This table brings together the lattice parameter c and band gap of 7 crystals of space group Cm that contain arsenic. The numbers come from calculations with vdW-DF-C09 in SIESTA. The mean atomic mass listed for each crystal is fixed by its formula and is not an outcome of the calculations.

| crystal | mean atomic mass (u) | c (Å) | band gap (eV) |
|---|---|---|---|
| AlGaIn2Sb3As | 95.82 | 7.66 | 0.000 |
| InB7As3P5 | 35.63 | 5.96 | 0.000 |
| GaInSbAs | 95.31 | 7.53 | 0.000 |
| Al2Ga2In4Sb3As5 | 87.04 | 7.47 | 0.000 |
| Ga7InAs3P5 | 61.41 | 6.90 | 0.882 |
| K4AgAuSbAs | 82.24 | 6.02 | 1.145 |
| AlGa3As2P2 | 55.99 | 6.86 | 1.169 |

Among these crystals, AlGaIn2Sb3As has the largest lattice parameter c, at 7.66 Å, while InB7As3P5 has the smallest lattice parameter c, at 5.96 Å. Sorting the table by lattice parameter c shows that the mean atomic mass mostly increases along with it, in the sense that a larger lattice parameter c tends to go with a higher mean atomic mass.

Compare Ga7InAs3P5 with K4AgAuSbAs: the lattice parameter c is larger for Ga7InAs3P5 (6.90 Å against 6.02 Å), while the mean atomic mass is lower (61.41 u against 82.24 u). A nearly equal lattice parameter c, 5.96 Å for InB7As3P5 and 6.02 Å for K4AgAuSbAs, does not mean a similar mean atomic mass: here it is 35.63 u against 82.24 u.